### Table of Drude plasma energy and basal-plane product of resistivity and mean free path for crystals that contain tantalum

VASP 6.6.1 calculations at the PBE level provide the Drude plasma energy and basal-plane product of resistivity and mean free path listed here for 16 crystals that contain tantalum.

```
crystal            Drude plasma energy (eV)  basal-plane product of resistivity and mean free path (×10⁻¹⁶ Ω m²)
TaW2 (P-3m1)                            7.1                                                                8.995
TiTaWC3 (I4mm)                          5.9                                                                7.419
HfTaWC3 (I4mm)                          5.9                                                                8.059
TaVMoC2 (R3m)                           5.5                                                                8.343
TaVC2 (P-6m2)                           5.3                                                               11.337
TaNb2Ru3 (P4/mmm)                       5.2                                                                7.667
TiTaAl2 (P4/mmm)                        5.1                                                                9.848
TaPd (P4/nmm)                           4.8                                                                9.973
TaRe (P4/nmm)                           4.8                                                                9.735
TaNbC2 (P-3m1)                          4.6                                                               13.632
Ta2MoN3 (P-6)                           4.0                                                               12.425
TaNbMoP3 (R3)                           3.7                                                               16.836
Ta2C (CdI2 type)                        3.6                                                               24.979
Ta2NbN3 (P-6)                           3.2                                                               32.434
TaSi2C3 (P3m1)                          2.7                                                               24.246
TaNbP2 (P-6m2)                          2.1                                                               58.174
```

The table shows a tendency for a larger basal-plane product of resistivity and mean free path to go along with a lower Drude plasma energy. Compared with TaNb2Ru3, TaW2 has the larger basal-plane product of resistivity and mean free path (8.995 ×10⁻¹⁶ Ω m² against 7.667 ×10⁻¹⁶ Ω m²), yet its Drude plasma energy, at 7.1 eV against 5.2 eV, is higher. A mean Drude plasma energy of 6.3 eV is found for the 3 crystals that contain tungsten, against 4.2 eV for the others.